Comparing maximum shift of a host atom and density of states near the Fermi level among titanium vacancies

Below, 7 titanium vacancies are compared by their maximum shift of a host atom and density of states near the Fermi level, each calculated with r2SCAN as implemented in the unnamed plane-wave code.

```
crystal     crystal structure                                                               defect  max. shift of a host atom (Å)  DOS within 0.4 eV of the Fermi level (states/eV per atom)
TiB2                   P6/mmm                                         Ti vacancy, cell of 23 atoms                           0.01                                                        0.2
TiC                      R-3m  Ti vacancy, +3% biaxial strain in the (111) plane, cell of 31 atoms                           0.08                                                        0.2
ZrTi4N5                  I4/m                                         Ti vacancy, cell of 29 atoms                           0.14                                                        0.3
Ti2CoNiSi8               Cmmm                                         Ti vacancy, cell of 23 atoms                           0.10                                                        0.3
HfTi4N4                  I4/m                                         Ti vacancy, cell of 35 atoms                           0.11                                                        0.4
TiZn3AgP4               P-43m                                         Ti vacancy, cell of 35 atoms                           0.12                                                        0.5
Ti3TaSi4                 Pmmm                           Ti vacancy (site 1 of 3), cell of 31 atoms                           0.19                                                        0.5
```

Broadly, crystals with a higher density of states near the Fermi level also tend to have a larger maximum shift of a host atom. The Ti vacancy in HfTi4N4 does not fit this tendency: its density of states near the Fermi level is higher than that of the Ti vacancy in ZrTi4N5 (0.4 states/eV per atom against 0.3 states/eV per atom), yet its maximum shift of a host atom is smaller (0.11 Å against 0.14 Å). At one end of the range sits the Ti vacancy in Ti3TaSi4, with a maximum shift of a host atom of 0.19 Å. At the other end is the Ti vacancy in TiB2, with 0.01 Å.